**Maximum atomic spin moment, band gap and volume per atom, computed for crystals of space group I-4**

We calculated maximum atomic spin moment, band gap and volume per atom for 9 crystals of space group I-4 with PBEsol, using the unnamed code, and put the results in the table below. Just to be clear, the mean atomic mass comes from the formula, not from the calculations.

```json
[
  {"crystal": "Fe3P", "max. spin moment of an atom (μB)": 2.05, "band gap (eV)": 0.0, "mean atomic mass (u)": 50, "volume per atom (Å³)": 10.7},
  {"crystal": "Zr2NbVO8", "max. spin moment of an atom (μB)": 1.33, "band gap (eV)": 0.0, "mean atomic mass (u)": 38, "volume per atom (Å³)": 10.7},
  {"crystal": "Cu4SiGeO8", "max. spin moment of an atom (μB)": 0.47, "band gap (eV)": 0.0, "mean atomic mass (u)": 34, "volume per atom (Å³)": 11.5},
  {"crystal": "SrCaZrRuO6", "max. spin moment of an atom (μB)": 1.06, "band gap (eV)": 0.0, "mean atomic mass (u)": 42, "volume per atom (Å³)": 12.4},
  {"crystal": "MnAlCdAgO4", "max. spin moment of an atom (μB)": 3.96, "band gap (eV)": 0.0, "mean atomic mass (u)": 46, "volume per atom (Å³)": 13.4},
  {"crystal": "NiCu2SnS4", "max. spin moment of an atom (μB)": 0.38, "band gap (eV)": 0.0, "mean atomic mass (u)": 54, "volume per atom (Å³)": 18.4},
  {"crystal": "MnCuAgSnSe4", "max. spin moment of an atom (μB)": 4.03, "band gap (eV)": 0.0, "mean atomic mass (u)": 83, "volume per atom (Å³)": 24.3},
  {"crystal": "MnGaCu2Te4", "max. spin moment of an atom (μB)": 3.77, "band gap (eV)": 0.0, "mean atomic mass (u)": 95, "volume per atom (Å³)": 26.4},
  {"crystal": "MnCuAgSiTe4", "max. spin moment of an atom (μB)": 4.20, "band gap (eV)": 0.0, "mean atomic mass (u)": 96, "volume per atom (Å³)": 27.7}
]
```

Roughly speaking, crystals with a higher mean atomic mass tend to have a larger volume per atom too. It doesn't hold for Fe3P compared with SrCaZrRuO6. Its mean atomic mass is higher (50 u against 42 u), yet its volume per atom, at 10.7 Å³, is smaller than that of SrCaZrRuO6, at 12.4 Å³. If you split off the 4 crystals that contain manganese, their average volume per atom is 22.9 Å³, compared with 12.7 Å³ for the others.

One caveat: whether all of these crystals can be made is not something this kind of calculation shows, and some exist only on paper.